The table below gives the density, volume per atom and band gap of 11 crystals that contain oxygen, as calculated with PBEsol in GPAW. Unlike the other columns, the mean atomic mass follows from the formula and not from the calculations.

| crystal | density (g/cm³) | volume per atom (Å³) | band gap (eV) | mean atomic mass (u) |
|---|---|---|---|---|
| Ta3WO8 (Cmmm) | 10.269 | 11.517 | 0.000 | 71.2 |
| TiPbSO2 (P4mm) | 6.463 | 16.398 | 0.816 | 63.8 |
| Ba3SrNi4O8 (Imm2) | 5.957 | 15.025 | 0.286 | 53.9 |
| HfAl2PbO6 (I-42m) | 8.608 | 10.333 | 2.311 | 53.6 |
| KNaTa2O6 (P4/mmm) | 6.895 | 12.522 | 2.152 | 52.0 |
| W2MoO9 (P-3m1) | 6.151 | 13.671 | 0.266 | 50.6 |
| Zn2SnO3 (I-4m2) | 5.974 | 13.781 | 0.000 | 49.6 |
| TiFe2BiO6 (R3) | 6.691 | 11.529 | 0.000 | 46.5 |
| CdCu2SiO4 (Pmn2_1) | 5.855 | 11.755 | 0.000 | 41.4 |
| Fe3TeO6 (R3) | 5.953 | 10.910 | 0.000 | 39.1 |
| LuScTi2O7 (C2/m) | 4.775 | 13.520 | 3.655 | 38.9 |

No clear relation between the volume per atom and the band gap can be seen in this table. W2MoO9 and LuScTi2O7 have nearly the same volume per atom (13.671 Å³ and 13.520 Å³), but clearly different band gaps: 0.266 eV and 3.655 eV. Measured band gaps are usually larger than those calculated with PBEsol.